Calculations with LDA in GPAW 26.7.0 gave the minimum direct gaps shown here. The table contains 11 crystals with the half-Heusler structure. The structures used here come from an earlier relaxation with r2SCAN. The column with the mean atomic mass comes from the formula alone.

| crystal | mean atomic mass (u) | minimum direct gap (eV) |
|---|---|---|
| LiZnN | 28.8 | 0.74 |
| LiZnP | 34.4 | 1.51 |
| YOF | 41.3 | 5.70 |
| VCoSi | 46.0 | 0.97 |
| ScNiSb | 75.1 | 1.22 |
| TiRhAs | 75.2 | 1.56 |
| NbFeSb | 90.2 | 1.19 |
| TiIrAs | 105.0 | 0.73 |
| TiCoBi | 105.3 | 1.58 |
| ZrIrAs | 119.5 | 0.29 |
| ScAuSn | 120.2 | 1.32 |

The largest value of the minimum direct gap is 5.70 eV, for YOF. The smallest is 0.29 eV, for ZrIrAs. In this table, the minimum direct gap does not follow the mean atomic mass in any clear way.